# Crystals that contain tin: volume per atom and minimum direct gap

This section collects volume per atom and minimum direct gap for 12 crystals that contain tin. All values are my own r2SCAN results from VASP.

| crystal | structure | volume per atom (Å³) | minimum direct gap (eV) |
|---|---|---|---|
| Si4Sn | R3m | 22.856 | 0.524 |
| ZrSnSe2S2 | P-4 | 31.352 | 1.469 |
| SnO2 | Cc | 22.308 | 2.829 |
| CaCdSn6S8 | P-42m | 32.490 | 0.410 |
| CdSn5Se6 | C2/m | 26.747 | 0.286 |
| Li8ZrSnO8 | Amm2 | 10.458 | 3.922 |
| SrHf2SnO6 | P4/mmm | 13.826 | 3.475 |
| CaHf2SnO6 | P4/mmm | 13.630 | 3.266 |
| La3AgSnS7 | P6_3 | 23.942 | 2.437 |
| Hf4GeSn3 | P-43m | 32.777 | 0.162 |
| HfSnO4 | C2/m | 13.768 | 3.828 |
| K2GeSnCl6 | Pm | 30.058 | 3.504 |

Hf4GeSn3 has the largest volume per atom in the table, at 32.777 Å³, and Li8ZrSnO8 the smallest, at 10.458 Å³. I see a general tendency for the volume per atom to decrease as the minimum direct gap increases. K2GeSnCl6 and Si4Sn go against this: K2GeSnCl6 has the larger minimum direct gap of the two (3.504 eV against 0.524 eV), yet its volume per atom is larger (30.058 Å³ against 22.856 Å³). With minimum direct gap values of 3.475 eV and 3.504 eV, SrHf2SnO6 and K2GeSnCl6 are almost equal in this respect, yet their volume per atom differs clearly: 13.826 Å³ against 30.058 Å³. Averaged over the 5 crystals that contain oxygen, the volume per atom is 14.798 Å³. For the rest it is 28.603 Å³.